None of the values in this table are measured. The elastic constant C11 and formation energy of these 11 crystals of space group P3m1 that contain carbon come from PET-OMat-S calculations carried out in UPET 0.3.1. The mean atomic mass follows from the formula of each crystal and was not calculated.

```
crystal,C11 (GPa),mean atomic mass (u),formation energy (eV/atom)
Hf2Si4Ge5C,66.77,70.37,0.31
TaSi2Ge2C,116.14,65.73,0.30
Ga2CS,196.36,45.88,-0.05
Si4GeSnC4,242.65,35.17,0.28
ZrWC,372.34,95.69,-0.39
HfWC,396.37,124.78,-0.45
TaNbCrMoC2,414.30,74.30,-0.30
TiWC,424.43,81.24,-0.50
ZrNb2CN2,433.87,52.84,-1.03
TiTa4NbC6,527.77,78.05,-0.68
TaNbWC3,534.83,82.29,-0.31
```

If we sort the table by elastic constant C11, TaNbWC3 comes out on top with 534.83 GPa and Hf2Si4Ge5C at the bottom with 66.77 GPa. Here elastic constant C11 and formation energy tend to go in opposite directions: where the elastic constant C11 is higher, the formation energy is mostly lower. The tendency does not hold everywhere. Take TaNbWC3 and TiWC: TaNbWC3 has the higher elastic constant C11, 534.83 GPa against 424.43 GPa, but its formation energy of -0.31 eV/atom is higher than the -0.50 eV/atom of TiWC.